Calculated band gap and mean nearest-neighbour distance for crystals that contain selenium

We calculated the band gap and mean nearest-neighbour distance of 10 crystals that contain selenium with PBEsol in GPAW 26.7.0. The table gives the values.

| crystal | band gap (eV) | mean nearest-neighbour distance (Å) |
|---|---|---|
| CaMn2Se3 (P-3m1) | 0.00 | 2.72 |
| LiBiSe2 (R3m) | 1.07 | 2.60 |
| Zr2Pb2Te3Se3 (Amm2) | 0.00 | 2.77 |
| In2CdSe4 (I-42m) | 0.68 | 2.61 |
| Ge2Sb2Te4Se (Cm) | 0.00 | 2.79 |
| Na3SeO4F (I4/mcm) | 3.53 | 2.00 |
| ZnPbSe2 (I4/mcm) | 0.00 | 2.67 |
| WSe3 (P4/nmm) | 0.00 | 2.34 |
| Zn2Pb2Se3S (Pm) | 0.75 | 2.50 |
| Li2HgSiTeSe3 (Cc) | 0.96 | 2.42 |

A larger mean nearest-neighbour distance tended to go with a smaller band gap in this set. Comparing LiBiSe2 with WSe3 went against the tendency: the mean nearest-neighbour distance of LiBiSe2 was larger (2.60 Å against 2.34 Å), yet its band gap was larger (1.07 eV against 0.00 eV).